Bulk modulus and density of crystals of space group P-1

The table lists bulk modulus and density for 20 crystals of space group P-1. All values were calculated with PET-OMat-S in UPET.

| crystal | bulk modulus (GPa) | density (g/cm³) |
|---|---|---|
| MgMnW2O8 | 128.6 | 6.73 |
| Na4Ag5P3 | 25.4 | 3.05 |
| Zn2NiCuS8 | 73.7 | 4.19 |
| CaV4CuO12 | 35.0 | 3.26 |
| HfTi2VO8 | 207.0 | 5.65 |
| LiMn2CuO4 | 101.1 | 4.20 |
| NaVH3O | 41.7 | 2.35 |
| NiCuRh2F12 | 37.4 | 4.63 |
| ZrHfTi2Si4 | 145.1 | 6.09 |
| Sc2Nb2AgAu | 102.5 | 8.20 |
| TiTa8NbMo2 | 185.2 | 13.89 |
| Li2CuMo2O8 | 69.3 | 4.54 |
| ScAlBr2Cl4 | 24.5 | 3.09 |
| Sc6Al4GaInN12 | 204.3 | 4.81 |
| Hf2TiVO8 | 207.4 | 6.97 |
| WMoO6 | 47.4 | 5.56 |
| Rb3Ag2AuC6N6 | 10.3 | 2.75 |
| LaMnFeIr2As12 | 120.6 | 8.25 |
| Si4GeSn | 71.0 | 3.64 |
| PdBiSb | 55.3 | 9.71 |

The highest bulk modulus belongs to Hf2TiVO8 (207.4 GPa). The lowest bulk modulus belongs to Rb3Ag2AuC6N6 (10.3 GPa). Density and bulk modulus tend to move together. Where the density is higher, the bulk modulus is mostly higher. Not every crystal fits. PdBiSb has a higher density than Sc6Al4GaInN12 (9.71 g/cm³ against 4.81 g/cm³), but a lower bulk modulus (55.3 GPa against 204.3 GPa).